**Crystals of space group P4/mmm: formation energy and mean nearest-neighbour distance**

This table lists the formation energy and mean nearest-neighbour distance of 14 crystals of space group P4/mmm, as calculated with PBEsol in VASP 6.6.1. Mean atomic masses in the table follow from the formulas and are not results of the calculations.

```
crystal     formation energy (eV/atom)  mean atomic mass (u)  mean nearest-neighbour distance (Å)
CsGaRu2O6                        -1.20                    50                                1.960
Sr2VGaO6                         -2.63                    39                                2.034
YAlBi2O6                         -1.91                    63                                2.100
CsNb2TlO7                        -2.08                    58                                2.111
HfCrN2                           -1.26                    65                                2.159
ZrVC2                            -0.51                    42                                2.190
FeCoNiPt                         -0.07                    92                                2.503
Ga3Co                            -0.11                    67                                2.533
Mn2NiPt                          -0.09                    91                                2.601
CoPtSn4                          -0.31                   121                                2.691
ScAl2InAs4                       -0.41                    64                                2.696
La2Ga8Co                         -0.47                    81                                2.792
VCd2Ge                            0.23                    87                                2.793
Sc4In2SbAs                       -0.63                    76                                3.002
```

- The highest formation energy in the table belongs to VCd2Ge (0.23 eV/atom), the lowest to Sr2VGaO6 (-2.63 eV/atom).
- Crystals with a higher mean atomic mass mostly have a higher formation energy as well.
- Not every pair follows this. For YAlBi2O6, the mean atomic mass is higher than for ZrVC2 (63 u against 42 u), but the formation energy is lower (-1.91 eV/atom against -0.51 eV/atom).
- Formation energy averages -1.96 eV/atom among the 4 crystals that contain oxygen and -0.36 eV/atom among the others.
- The mean atomic mass of YAlBi2O6 is 63 u, close to the 64 u of ScAl2InAs4, yet the formation energy is -1.91 eV/atom against -0.41 eV/atom.